For 8 crystals of space group Cm, we collect here the mean nearest-neighbour distance, maximum zone-centre phonon frequency without LO shift and minimum optical phonon frequency as calculated with PET-OMat-S+D3(BJ) using UPET. Only the mean atomic mass is not computed here. It is fixed by the formula of each crystal.

```
crystal,mean nearest-neighbour distance (Å),mean atomic mass (u),"max. phonon at Γ, no LO shift (cm⁻¹)",min. optical phonon at Γ (cm⁻¹)
TiZnWO6,1.850,44,873,26.10
In4BSb2P3,2.391,81,647,-96.86
Al8Te2Se3S3,2.431,50,456,22.55
Ga2In2Se3S,2.529,80,286,41.52
GaIn3Se3S,2.555,85,277,43.32
Hf2Se3S,2.603,104,292,57.75
In6Te4Se3S2,2.654,100,330,26.92
Sn2Se3S,2.668,84,286,65.76
```

Among these crystals, Sn2Se3S has the largest mean nearest-neighbour distance at 2.668 Å, while TiZnWO6 has the smallest at 1.850 Å. Broadly, crystals with a larger mean nearest-neighbour distance also tend to have a higher minimum optical phonon frequency. Not every crystal follows this pattern. Compare In6Te4Se3S2 and GaIn3Se3S, whose mean nearest-neighbour distance values are 2.654 Å and 2.555 Å, respectively. Although the mean nearest-neighbour distance of In6Te4Se3S2 is larger, its minimum optical phonon frequency (26.92 cm⁻¹) is lower than that of GaIn3Se3S (43.32 cm⁻¹). A word on reading the phonon table: a negative entry is how an imaginary frequency is reported, and it tells us the structure is not stable as given.